Overview of band gap, volume per atom and formation energy in crystals that contain aluminium

Calculated with PBEsol+D3 in GPAW 26.7.0, the band gap, volume per atom and formation energy of 10 crystals that contain aluminium are collected in the table below.

| crystal | structure | band gap (eV) | volume per atom (Å³) | formation energy (eV/atom) |
|---|---|---|---|---|
| AlGa2P3 | Cc | 1.503 | 20.30 | -0.444 |
| CaAl2Si2 | P-3m1 | 0.000 | 20.33 | -0.331 |
| Al2Ga4AsP5 | P1 | 1.444 | 20.66 | -0.422 |
| Al2Ga4As3P3 | P1 | 1.272 | 21.42 | -0.384 |
| AlGaAsP | R3m | 1.246 | 21.43 | -0.405 |
| AlGaInP3 | P3m1 | 0.923 | 21.75 | -0.365 |
| AlGa2As2P | Imm2 | 1.306 | 21.80 | -0.381 |
| Al2SeS | P-3m1 | 1.039 | 22.49 | -0.783 |
| AlGa2As3 | Cc | 0.985 | 22.64 | -0.338 |
| ZnAlGaSe4 | I-4 | 1.902 | 22.84 | -0.716 |

No clear relation between formation energy and volume per atom can be seen in this table. Of the crystals in the table, 6 contain phosphorus. Their mean volume per atom is 21.23 Å³, while the remaining ones average 22.07 Å³. The largest volume per atom in the table belongs to ZnAlGaSe4 (22.84 Å³), the smallest to AlGa2P3 (20.30 Å³).